Here we compare 6 crystals of space group P-3m1 by their effective electron mass, effective hole mass and volume per atom. The values are not measured but calculated, with TPSS in VASP 6.6.1.

```
crystal,electron mass (mₑ),hole mass (mₑ),volume per atom (Å³)
Hf2N2O,0.52,0.31,11.8
Hf2SN2,0.44,0.41,14.3
Hf2SeN2,0.42,0.38,15.0
CaMg2Bi2,0.05,0.10,30.4
SrMg2Bi2,0.04,0.11,32.4
BaMg2Bi2,0.05,0.13,34.4
```

The volume per atom ranges from 11.8 Å³ for Hf2N2O to 34.4 Å³ for BaMg2Bi2. Crystals with a larger effective electron mass mostly have a smaller volume per atom. Not every pair fits, however. For BaMg2Bi2 and SrMg2Bi2 the effective electron mass is 0.05 mₑ and 0.04 mₑ, and the volume per atom is 34.4 Å³ and 32.4 Å³, so the larger effective electron mass here goes with the larger volume per atom. If we separate the 3 crystals that contain magnesium from the rest, we find a mean volume per atom of 32.4 Å³ for them and of 13.7 Å³ for the others.